Comparing gap between filled and empty levels, change in volume per atom and maximum atomic spin moment among point defects in crystals that contain nitrogen

The table below lists the calculated gap between filled and empty levels, change in volume per atom and maximum atomic spin moment of 9 point defects in crystals that contain nitrogen, obtained with r2SCAN in the unnamed plane-wave code.

```json
[
  {"crystal": "Ti4AlN3", "crystal structure": "P6_3/mmc", "defect": "4.17% S", "gap between filled and empty levels (eV)": 0.00, "change in volume (%)": 1.585, "max. spin moment of an atom (μB)": 0.06},
  {"crystal": "CuPN2", "crystal structure": "I-42d", "defect": "Ga-doped, cell of 32 atoms", "gap between filled and empty levels (eV)": 0.00, "change in volume (%)": 2.407, "max. spin moment of an atom (μB)": 0.20},
  {"crystal": "AlN", "crystal structure": "zinc blende", "defect": "Mn-doped, cell of 54 atoms", "gap between filled and empty levels (eV)": 0.00, "change in volume (%)": 0.498, "max. spin moment of an atom (μB)": 3.39},
  {"crystal": "Ge3N4", "crystal structure": "P31c", "defect": "S-doped, cell of 28 atoms", "gap between filled and empty levels (eV)": 0.45, "change in volume (%)": 2.951, "max. spin moment of an atom (μB)": 0.14},
  {"crystal": "MgCN2", "crystal structure": "P6_3/mmc", "defect": "Au-doped, cell of 72 atoms", "gap between filled and empty levels (eV)": 0.60, "change in volume (%)": 1.209, "max. spin moment of an atom (μB)": 0.42},
  {"crystal": "Si3N4", "crystal structure": "P31c", "defect": "Mn-doped, cell of 56 atoms", "gap between filled and empty levels (eV)": 0.68, "change in volume (%)": 0.772, "max. spin moment of an atom (μB)": 2.52},
  {"crystal": "NiCN2", "crystal structure": "Cmcm", "defect": "P-doped, cell of 32 atoms", "gap between filled and empty levels (eV)": 0.95, "change in volume (%)": 4.111, "max. spin moment of an atom (μB)": 1.54},
  {"crystal": "MgSiN2", "crystal structure": "Pna2_1", "defect": "6.25% Se", "gap between filled and empty levels (eV)": 1.02, "change in volume (%)": 5.722, "max. spin moment of an atom (μB)": 0.08},
  {"crystal": "Li2PNO2", "crystal structure": "Cmc2_1", "defect": "12.5% C", "gap between filled and empty levels (eV)": 1.85, "change in volume (%)": 1.147, "max. spin moment of an atom (μB)": 0.37}
]
```

For these crystals, the gap between filled and empty levels and the change in volume per atom appear to vary independently of each other.